**Values of band gaps for a set of crystals that contain magnesium**

For 15 crystals that contain magnesium, I calculated the band gaps with HSE06@PBE in GPAW, and the results are in the table below. For the geometries, I used structures relaxed with PBEsol. Unlike the other columns, the mean atomic mass is simply worked out from the formula.

| crystal | mean atomic mass (u) | band gap (eV) |
|---|---|---|
| MgSiO3 (Imm2) | 20.1 | 6.55 |
| NaLiMgGeO4 (Cm) | 23.9 | 4.81 |
| Mg3ZnO4 (Pm) | 25.3 | 4.38 |
| MgS (wurtzite) | 28.2 | 4.49 |
| Mg3CdO4 (Amm2) | 31.2 | 3.23 |
| MgGa2GeN4 (I-4) | 36.6 | 3.26 |
| MgZn7O8 (Pm) | 38.1 | 2.82 |
| Li4MgZn3As4 (P-43m) | 45.7 | 1.66 |
| MgZnTl2H6 (Fm-3m) | 50.4 | 1.29 |
| Mg3Zn2CdSe3S3 (P31m) | 54.1 | 2.83 |
| MgSiSb2 (Pna2_1) | 74.0 | 1.25 |
| Mg5HgTe3Se2S (Cm) | 74.6 | 2.18 |
| MgZn7Te8 (Pm) | 93.9 | 2.22 |
| Mg2HgTe2Se (Imm2) | 97.2 | 1.77 |
| MgCd2Te3 (I-4m2) | 105.3 | 1.97 |

In terms of band gap, the range runs from 1.25 eV for MgSiSb2 up to 6.55 eV for MgSiO3. Broadly speaking, a crystal with a higher mean atomic mass has a smaller band gap, but the pattern is not strict. MgZn7Te8 doesn't follow this. Its mean atomic mass is higher than that of Li4MgZn3As4 (93.9 u against 45.7 u), yet its band gap, 2.22 eV, is larger than the 1.66 eV of Li4MgZn3As4. Averaged over the 5 crystals that contain oxygen, the band gap comes to 4.36 eV. For the rest it is 2.29 eV.